Every value in the table below is a calculated one: CP2K was used with rev-vdW-DF2 to obtain the density of states near the Fermi level, maximum zone-centre phonon frequency without LO shift, minimum optical phonon frequency and Fermi velocity of 6 crystals that contain tungsten.

```
crystal	structure	DOS within 0.2 eV of the Fermi level (states/eV per atom)	max. phonon at Γ, no LO shift (cm⁻¹)	min. optical phonon at Γ (cm⁻¹)	mean Fermi velocity (×10⁵ m/s)
WN	WC type	0.52	471.15	469.2	7.027
V2W	I4/mmm	1.17	282.71	204.9	4.262
WSiGe	I4mm	0.19	358.06	172.7	4.648
TiW	P2_1/m	1.21	256.85	128.4	3.315
WP	I4_1md	0.54	446.40	112.3	4.715
WAs	I4_1md	0.66	273.71	98.8	3.969
```

The density of states near the Fermi level is highest for TiW (1.21 states/eV per atom) and lowest for WSiGe (0.19 states/eV per atom). As a rule, though not without exceptions, the crystals whose Fermi velocity is higher have a lower density of states near the Fermi level. One exception is worth pointing out: WN has a higher Fermi velocity than WSiGe (7.027 ×10⁵ m/s against 4.648 ×10⁵ m/s), but its density of states near the Fermi level is higher, 0.52 states/eV per atom compared with 0.19 states/eV per atom.